## Results for crystals of space group C222, Young's modulus and lattice parameter c

The table lists Young's modulus and lattice parameter c for 7 crystals of space group C222, all calculated with GFN1-xTB in tblite 0.8.0.

| crystal | Young's modulus (GPa) | c (Å) |
|---|---|---|
| In3AsP2 | 57 | 6.0033 |
| AlGa5As6 | 70 | 5.7421 |
| AlGa2As3 | 74 | 5.6990 |
| Al4GaInP6 | 89 | 5.6524 |
| Al6SbAsP4 | 78 | 5.6085 |
| Al4Ga2As4PN | 81 | 5.4775 |
| Si8GeSnC10 | 310 | 4.5200 |

There is a general tendency for a higher Young's modulus to come with a smaller lattice parameter c. Not every pair follows the tendency. The Young's modulus of Al4GaInP6 is higher than that of Al6SbAsP4 (89 GPa versus 78 GPa), while its lattice parameter c of 5.6524 Å is larger than the 5.6085 Å of Al6SbAsP4. Whether every crystal listed here can actually be made is not settled by calculations like these, and some are known only on paper.